We start from a table of 11 crystals that contain selenium. The columns give the minimum direct gap and effective electron mass, which were obtained from PBE calculations run in the unnamed code.

\begin{tabular}{lrrr}
\hline
crystal & structure & minimum direct gap (eV) & electron mass (mₑ) \\
\hline
SrSe & rock salt & 2.8 & 0.40 \\
K2Na2H4SeS3 & Cm & 2.8 & 0.36 \\
NbAg3Se4 & P-43m & 1.7 & 1.22 \\
MgZn2Se3 & Pmm2 & 1.5 & 0.13 \\
ZnPb3Se3S & R3m & 1.5 & 0.32 \\
K2Au2GeSe4 & Fddd & 1.3 & 0.25 \\
Mg3Cd2Te3Se2 & Cm & 1.3 & 0.14 \\
Sn3Se2O4 & C2 & 0.9 & 0.28 \\
ZnCd2Se2S & I-4m2 & 0.8 & 0.08 \\
Hg2Pb2SeS3 & R3m & 0.8 & 0.19 \\
GaCuSeS & Cc & 0.3 & 0.07 \\
\hline
\end{tabular}

As a rule, minimum direct gap and effective electron mass move together in this table. A larger minimum direct gap tends to come with a larger effective electron mass, though not in every case. Compare MgZn2Se3 and Sn3Se2O4. MgZn2Se3 has the larger minimum direct gap, 1.5 eV against 0.9 eV. But its effective electron mass, 0.13 mₑ, is smaller than the 0.28 mₑ of Sn3Se2O4.

Keep in mind that some of these crystals exist only on paper, and calculations of this kind cannot tell us whether all of them can be made.